For 6 crystals of space group P4/mmm that contain oxygen, the band gap, density and effective electron mass were calculated with VASP at the PBEsol level and are given in the table.

| crystal | band gap (eV) | density (g/cm³) | electron mass (mₑ) |
|---|---|---|---|
| KLaMg2O4 | 1.0 | 4.162 | 0.330 |
| MgHfAl2O6 | 2.1 | 6.206 | 0.354 |
| La2ScInO6 | 1.8 | 6.537 | 0.704 |
| Sr3HfSn2O9 | 2.0 | 6.731 | 0.273 |
| La2LuAlO6 | 1.2 | 7.452 | 0.603 |
| BaSn3Pb2O9 | 1.2 | 8.498 | 0.224 |

No clear relation between the effective electron mass and the band gap can be seen in this table. MgHfAl2O6 has the largest band gap (2.1 eV) and KLaMg2O4 the smallest (1.0 eV).

With PBEsol, calculated band gaps tend to be smaller than the measured values.